PBEsol calculations performed in GPAW provide the band gap and formation energy of the 11 crystals of space group C2 collected here. The mean atomic mass listed in the table is obtained from the formula and does not depend on the calculations.

```
crystal	band gap (eV)	mean atomic mass (u)	formation energy (eV/atom)
Tl3Cu5O4	0.8	83	-0.40
VSn3Se2S6	0.0	63	-0.47
ZrSi4GeO12	4.8	26	-2.64
In6BiSbAs2P2	0.0	103	-0.11
HfSi2O6	5.1	37	-2.91
In2Cu2Se3S	0.0	78	-0.44
TaNbC2	0.0	74	-0.67
Fe5Ni3	0.0	57	0.02
AgAuSb3	0.0	134	0.07
Mg2Ag4GeSnSe8	0.3	81	-0.43
TiC3O8	2.5	18	-1.46
```

The formation energy ranges from -2.91 eV/atom for HfSi2O6 to 0.07 eV/atom for AgAuSb3. A higher mean atomic mass is, for most entries, accompanied by a higher formation energy. Compared with Fe5Ni3, In2Cu2Se3S combines a higher mean atomic mass (78 u versus 57 u) with a lower formation energy (-0.44 eV/atom versus 0.02 eV/atom), contrary to the tendency stated above. The tendency is also not followed by HfSi2O6 relative to TiC3O8. The mean atomic mass is higher for HfSi2O6 (37 u) than for TiC3O8 (18 u), whereas the formation energy is lower for HfSi2O6 (-2.91 eV/atom) than for TiC3O8 (-1.46 eV/atom). Averaged over the 4 crystals that contain oxygen, the formation energy is -1.85 eV/atom. For the remaining crystals the mean is -0.29 eV/atom.